Runs in SevenNet with SevenNet-l3i5 gave the volume per atom and density of the 11 crystals of space group P4/mmm that contain platinum listed in the table. The mean atomic mass was added from the formula and did not come from the calculations.

| crystal | mean atomic mass (u) | volume per atom (Å³) | density (g/cm³) |
|---|---|---|---|
| InPt5P | 160.17 | 16.2 | 16.4 |
| CuPtTe2 | 128.46 | 21.4 | 10.0 |
| In4AgPt | 127.04 | 24.4 | 8.6 |
| Ga2Pt | 111.51 | 18.3 | 10.1 |
| AlPt | 111.03 | 14.7 | 12.5 |
| Ti2PtRh | 98.43 | 15.6 | 10.5 |
| Ti2CuPt | 88.59 | 15.2 | 9.7 |
| Al2NiPt | 76.93 | 13.4 | 9.5 |
| Na2ZnPt | 76.61 | 19.9 | 6.4 |
| Ti4Co5Pt | 68.12 | 13.2 | 8.6 |
| CoPtSi4 | 61.06 | 14.3 | 7.1 |

The table showed a tendency for the volume per atom to be larger in crystals whose mean atomic mass was higher. AlPt and Na2ZnPt were one exception. Although AlPt had the higher mean atomic mass (111.03 u, against 76.61 u for Na2ZnPt), its volume per atom of 14.7 Å³ was smaller than the 19.9 Å³ of Na2ZnPt. The volume per atom ranged from 13.2 Å³ for Ti4Co5Pt up to 24.4 Å³ for In4AgPt. The mean atomic mass of Al2NiPt (76.93 u) was close to that of Na2ZnPt (76.61 u). Their volume per atom still differed clearly, at 13.4 Å³ against 19.9 Å³. The 3 crystals that contain titanium had a mean volume per atom of 14.7 Å³. The others had a mean of 17.8 Å³.